# Computed data for crystals of space group P4/mmm: density of states near the Fermi level and net spin moment per atom

For 10 crystals of space group P4/mmm, the table gives the density of states near the Fermi level and net spin moment per atom as calculated with SCAN in VASP 6.6.1. The calculations use structures previously relaxed with PBEsol. Unlike the other columns, the mean atomic mass follows directly from the formula. Whether every crystal listed can be synthesized is not established by these calculations. Some are known only on paper.

<table>
<tr><th>crystal</th><th>DOS within 0.2 eV of the Fermi level (states/eV per atom)</th><th>mean atomic mass (u)</th><th>net moment per atom (μB)</th></tr>
<tr><td>Fe6NiPt</td><td>0.62</td><td>74</td><td>2.272</td></tr>
<tr><td>Fe2PtRu</td><td>1.23</td><td>102</td><td>1.953</td></tr>
<tr><td>Fe2NiRu</td><td>1.30</td><td>68</td><td>1.764</td></tr>
<tr><td>CsVO2</td><td>0.76</td><td>54</td><td>0.713</td></tr>
<tr><td>Co2AuSn</td><td>0.65</td><td>108</td><td>0.705</td></tr>
<tr><td>La2MnAlO6</td><td>0.08</td><td>46</td><td>0.400</td></tr>
<tr><td>La2MnSiO6</td><td>0.26</td><td>46</td><td>0.362</td></tr>
<tr><td>Sr2VSbO6</td><td>0.23</td><td>44</td><td>0.172</td></tr>
<tr><td>Sr2TaRuO6</td><td>0.18</td><td>55</td><td>0.108</td></tr>
<tr><td>SrCoNO2</td><td>0.35</td><td>39</td><td>0.065</td></tr>
</table>

As a tendency, a higher mean atomic mass is found together with a larger net spin moment per atom. Compared with Sr2TaRuO6, La2MnAlO6 has the larger net spin moment per atom (0.400 μB against 0.108 μB), yet its mean atomic mass is lower, at 46 u against 55 u. The net spin moment per atom is largest for Fe6NiPt (2.272 μB) and smallest for SrCoNO2 (0.065 μB).